Calculated minimum direct gap and volume per atom of crystals of space group P4/mmm

For 12 crystals of space group P4/mmm, the minimum direct gap and volume per atom were calculated with PW91 using GPAW 26.7.0, and the results are collected in the table below. Note on the mean atomic mass: it follows from the composition and is not an output of the calculations.

```
crystal	minimum direct gap (eV)	volume per atom (Å³)	mean atomic mass (u)
SrCdF4	4.1	15.1	46.0
InAlN2	2.2	11.0	42.5
CaF2	5.8	14.0	26.0
Lu2ScAlO6	3.0	11.3	51.8
SrZnF4	4.1	13.6	38.2
SrPbF4	4.9	17.2	61.8
Y2ScAlO6	2.6	11.5	34.6
BaSrF4	6.7	18.5	50.2
SrHfAl2O6	2.8	10.3	41.6
La2ScAlO6	3.1	12.2	44.6
SrCaSn2O6	2.2	13.5	46.1
ScInN2	0.8	12.2	46.9
```

The largest minimum direct gap in the table belongs to BaSrF4, at 6.7 eV, and the smallest to ScInN2, at 0.8 eV. There is a broad tendency for a larger minimum direct gap to go with a larger volume per atom.

For SrHfAl2O6 and ScInN2 the pattern is reversed: SrHfAl2O6 has the larger minimum direct gap (2.8 eV vs 0.8 eV) but the smaller volume per atom (10.3 Å³ vs 12.2 Å³). The comparison of Lu2ScAlO6 with SrCaSn2O6 also runs counter to the trend. With 3.0 eV, Lu2ScAlO6 has the larger minimum direct gap (the value for SrCaSn2O6 is 2.2 eV), but its volume per atom of 11.3 Å³ is smaller than the 13.5 Å³ obtained for SrCaSn2O6. The 5 crystals that contain fluorine have a mean minimum direct gap of 5.1 eV, compared with 2.4 eV for the rest.